I have now computed effective hole mass and lattice parameter a for 16 crystals of space group I-42m that contain selenium with r2SCAN, running the unnamed code, and the results are collected in the following table.

```
crystal     hole mass (mₑ)  a (Å)
Mg2AlCuSe4             1.0  5.767
MgCd2HgSe4             0.3  6.089
MgCu2SiSe4             0.4  5.681
AlAgHg2Se4             0.2  6.093
Al4GeSb2Se             0.2  5.963
Zn2AlAgSe4             0.4  5.812
BaNa2SiSe4             1.0  7.427
ZrHf2SnSe8             0.5  6.507
Ga4GeSb2Se             0.1  5.948
Mg2ZnCdSe4             0.4  5.941
Zr3HfSe8               0.4  6.556
MgAg2SnSe4             0.2  5.940
LiAlCd2Se4             0.4  6.018
AlCd2AuSe4             0.3  6.015
GaCd2AgSe4             0.3  6.082
Ca2GaAgSe4             2.1  6.283
```

As far as these results go, there is no clear link between effective hole mass and lattice parameter a. Of the crystals in the table, BaNa2SiSe4 has the largest lattice parameter a (7.427 Å) and MgCu2SiSe4 the smallest lattice parameter a (5.681 Å).